Calculated maximum atomic spin moment and density of states near the Fermi level of crystals that contain ruthenium

For 11 crystals that contain ruthenium, the table lists maximum atomic spin moment and density of states near the Fermi level. These are calculated values, obtained with SCAN in VASP. The structures had already been relaxed with PBEsol before any of these calculations. The mean atomic mass follows from the formula alone and needs no calculation of this kind.

```
crystal      structure  max. spin moment of an atom (μB)  mean atomic mass (u)  DOS within 0.2 eV of the Fermi level (states/eV per atom)
Fe2RuBiO6           R3                             3.910                    52                                                       0.45
CoNiRu            I4mm                             1.846                    73                                                       0.97
Zr2VRu3Si3        Amm2                             1.494                    69                                                       0.46
CrAlRu2        Heusler                             1.434                    70                                                       0.86
SrCaRu2O6        I-42m                             1.397                    43                                                       0.26
CoRu3Si2Ge2         Pm                             1.011                    70                                                       0.56
Al2CuPtRu2       P-4m2                             0.967                    86                                                       0.86
LiRu3Si2        P6/mmm                             0.738                    61                                                       0.73
Sr2HfRuO6         I4/m                             0.000                    55                                                       0.71
ZrRuPb2O6        Fm-3m                             0.000                    70                                                       0.60
RuSnPb2O6         I4/m                             0.000                    73                                                       0.85
```

The table suggests that the mean atomic mass tends to be higher in crystals whose density of states near the Fermi level is higher, at least as a rule. Take LiRu3Si2 and CoRu3Si2Ge2, which do not fit: the density of states near the Fermi level of LiRu3Si2 is higher (0.73 states/eV per atom, against 0.56 states/eV per atom for CoRu3Si2Ge2), whilst its mean atomic mass is lower (61 u, against 70 u). The density of states near the Fermi level is highest for CoNiRu, at 0.97 states/eV per atom, and lowest for SrCaRu2O6, at 0.26 states/eV per atom.